This table holds calculated work function and density of states near the Fermi level for 20 films with (10-11) faces. The method was r2SCAN, run in VASP. All structures had first been relaxed with PBEsol.

```
crystal,crystal structure,film,work function (eV),DOS within 0.2 eV of the Fermi level (states/eV per atom)
Hf5V2B14(10-11),–,"15 Å, V at the surface",4.823,0.20
Ti3O2(10-11),R-3c,8.4 Å,2.828,0.57
Zr2TaB6(10-11),–,"13 Å, Ta at the surface",4.524,0.15
Zr(10-11),hcp,12.1 Å,3.853,1.30
Sn4As3(10-11),R-3m,10.6 Å,4.565,0.37
Ni3S2(10-11),R32,12.0 Å,4.647,0.48
HfB2(10-11),–,"15 Å, Hf at the surface",4.295,0.17
Ag4Au2Pd21(10-11),–,"11 Å, Au at the surface",5.091,1.45
Cd2Ag4Pd21(10-11),–,"11 Å, Cd at the surface",4.640,1.23
Y(10-11),hcp,8.2 Å,3.194,2.11
ZrB2(10-11),–,"13 Å, Zr at the surface",4.103,0.20
Hf5Ti2B14(10-11),–,"15 Å, Ti at the surface",4.677,0.19
In3Au2Sn(10-11),R-3m,4.0 Å,4.158,0.56
Zr2TiB6(10-11),–,"13 Å, Ti at the surface",4.696,0.22
Li3In2(10-11),R-3m,7.8 Å,3.252,0.39
FeNi(10-11),R-3m,8.5 Å,4.617,0.80
CaSi2(10-11),R-3m,12.9 Å,3.997,0.39
Zr2HfB6(10-11),–,"13 Å, Hf at the surface",4.330,0.19
Re(10-11),hcp,10.5 Å,5.016,0.90
AlCu4(10-11),R-3m,4.5 Å,4.369,0.31
```

The work function and the density of states near the Fermi level are not clearly related here. The density of states near the Fermi level ranges from 0.15 states/eV per atom for Zr2TaB6(10-11) to 2.11 states/eV per atom for Y(10-11).